# Density and maximum zone-centre phonon frequency without LO shift of crystals of four elements

Calculations with SevenNet-0 in SevenNet were carried out for 16 crystals of four elements, and the resulting density and maximum zone-centre phonon frequency without LO shift are tabulated below. Mean atomic masses are taken from the chemical formula and are not results of the calculations.

```
crystal              mean atomic mass (u)  density (g/cm³)  max. phonon at Γ, no LO shift (cm⁻¹)
HfTaNbN3 (Amm2)                     82.39           12.052                                   562
Hf3Co3SiGe2 (P-6)                   98.40           10.897                                   320
MnCo9PdPt (P3m1)                    73.90           10.507                                   253
Ag2Au2SeS (Amm2)                   120.12            8.629                                   256
V2W2Si5Ge3 (Pm)                     68.99            8.222                                   317
AlCuW2O8 (P2)                       48.85            7.439                                   802
LaSc2BiO6 (P4/mmm)                  53.38            6.562                                   725
BaMnSbP (I4/mmm)                    86.25            5.573                                   258
ZrGe3Sn2O9 (P-3m1)                  46.03            5.292                                   871
LaScAl2O6 (R32)                     33.38            5.281                                   750
Rb2CuAuO2 (C2/m)                    77.24            4.928                                   589
Y3Sc2BN6 (Cm)                       37.62            4.812                                  1175
Al2Ga4Sb3P3 (P-4m2)                 65.92            4.406                                   362
ZrTiV2O8 (C222)                     30.75            4.126                                   778
GeSnSb4S8 (Cm)                      66.78            4.051                                   277
Al6SbAs2P3 (C2)                     43.87            3.188                                   390
```

The highest maximum zone-centre phonon frequency without LO shift in the table is found for Y3Sc2BN6 (1175 cm⁻¹), the lowest for MnCo9PdPt (253 cm⁻¹). Where the mean atomic mass is higher, the maximum zone-centre phonon frequency without LO shift is usually lower. This does not hold for HfTaNbN3 and GeSnSb4S8. The mean atomic mass of HfTaNbN3 is higher, 82.39 u against 66.78 u, while its maximum zone-centre phonon frequency without LO shift is higher, 562 cm⁻¹ against 277 cm⁻¹. Hf3Co3SiGe2 and MnCo9PdPt also run counter to the tendency, since for Hf3Co3SiGe2 a higher mean atomic mass (98.40 u vs. 73.90 u for MnCo9PdPt) is accompanied by a higher maximum zone-centre phonon frequency without LO shift (320 cm⁻¹ vs. 253 cm⁻¹ for MnCo9PdPt). No statement on whether these crystals can be made is implied by the calculations. Some of them have not been made and exist only on paper.